Computed band gaps, crystals of two elements

Scope: 8 crystals of two elements. Quantities: band gaps. Method: r2SCAN+rVV10, run in VASP. Structural relaxation was done separately, with PBEsol, prior to these calculations. Unlike the other columns, the mean atomic mass is fixed by the formula alone.

\begin{tabular}{lrrr}
\hline
crystal & structure & band gap (eV) & mean atomic mass (u) \\
\hline
Nb2O5 & P2/m & 2.092 & 38 \\
Ge3N4 & P6\_3/m & 2.680 & 39 \\
Y2O3 & C2/m & 4.596 & 45 \\
SnO2 & P4\_2/mnm & 1.566 & 50 \\
WO2 & rutile & 0.000 & 72 \\
Pt2Rh & CdI2 type & 0.000 & 164 \\
W7Mo & P-4m2 & 0.000 & 173 \\
AgPt3 & Cu3Au type & 0.000 & 173 \\
\hline
\end{tabular}

The band gap and the mean atomic mass tend to move in opposite directions. Where the band gap is larger, the mean atomic mass is mostly lower. One exception is Y2O3 against Nb2O5: Y2O3 has the larger band gap (4.596 eV against 2.092 eV), yet its mean atomic mass is higher (45 u against 38 u).